Band gaps of crystals that contain bromine from calculation

For this numerical experiment the band gaps of 15 crystals that contain bromine were calculated with WC, using FLEUR, and the results are collected in the following table. All calculations start from crystal structures that had been relaxed beforehand with PBE. The mean atomic mass is included for comparison. It follows from the formula and is not an outcome of the calculations.

| crystal | structure | band gap (eV) | mean atomic mass (u) |
|---|---|---|---|
| CuAg2Br2Cl | P3m1 | 0.0 | 79.1 |
| LaYBr3Cl3 | P-6 | 3.3 | 71.7 |
| La3CoBr3 | Pm-3m | 0.0 | 102.2 |
| La3ScBr3 | Pm-3m | 0.0 | 100.2 |
| Cs2BrCl | P4/mmm | 4.3 | 95.3 |
| CsBr | CsCl type | 4.1 | 106.4 |
| Li2CuBr2Cl | P3m1 | 1.7 | 45.4 |
| SnBrCl | P4/nmm | 2.3 | 78.0 |
| La3MnBr3 | Pm-3m | 0.0 | 101.6 |
| LaYBr6 | P-6 | 3.0 | 88.4 |
| AgBr | rock salt | 0.5 | 93.9 |
| Tl2BrCl | P4/mmm | 1.9 | 131.0 |
| Cs2InAuBr6 | Fm-3m | 0.0 | 105.7 |
| Au2BrCl | P4/mmm | 0.0 | 127.3 |
| TlBr | CsCl type | 1.9 | 142.1 |

For the 3 crystals that contain caesium, the mean band gap is 2.8 eV, and for all other crystals in the table it is 1.2 eV. In the present set, the mean atomic mass varies without any clear dependence on the band gap.

With WC, calculated band gaps tend to come out smaller than the measured values.